## Results for sheets that contain tellurium: band gap, ionisation energy and electron affinity

The following table contains 9 sheets that contain tellurium. For each, the band gap, ionisation energy and electron affinity were computed with HSE06 in VASP. The atomic positions and cell parameters were fixed at the result of a preceding relaxation with r2SCAN.

```
crystal       band gap (eV)  ionisation energy (eV)  electron affinity (eV)
HfTe2                   0.3                     5.0                    4.63
In2Sb4Te3Se6            0.7                     5.7                    5.06
TiPt2TeSe4S             0.7                     5.2                    4.46
Bi2Sb4TeSe8             1.0                     5.9                    4.87
Pt3Te2Se2S2             1.3                     5.5                    4.25
WMoTe3S                 1.4                     5.2                    3.77
W2Te3S                  1.5                     5.1                    3.63
MoTeSe                  1.6                     5.4                    3.74
GaTeCl                  3.3                     7.2                    3.91
```

The band gap ranges from 0.3 eV for HfTe2 to 3.3 eV for GaTeCl. Crystals with a larger electron affinity tend to have a smaller band gap, although the relation is not strict. The tendency does not hold for GaTeCl and W2Te3S: with 3.91 eV the electron affinity of GaTeCl is larger than the 3.63 eV of W2Te3S, while the band gap of GaTeCl, 3.3 eV, is larger than that of W2Te3S, 1.5 eV.